## Computed minimum optical phonon frequency and Drude plasma energy of crystals that contain titanium

This table holds 6 crystals that contain titanium. Its columns give the minimum optical phonon frequency and Drude plasma energy. All values came from PBEsol calculations in the unnamed code.

```
crystal   structure  min. optical phonon at Γ (cm⁻¹)  Drude plasma energy (eV)
Ti2AlPt      I4/mmm                              137                       5.4
TiTaW2         P4mm                              111                       6.8
TiMoSi       I4_1md                             -126                       2.8
TiNbRhMo      F-43m                              195                       4.1
TiNbSi4        Amm2                              152                       3.9
TiCuIrW        P4mm                              156                       3.6
```

We looked for a link between Drude plasma energy and minimum optical phonon frequency. The table showed none that was clear. A negative phonon frequency in the table was not a real negative value. It stood for an imaginary frequency. Imaginary frequencies indicated that the structure was unstable in this form.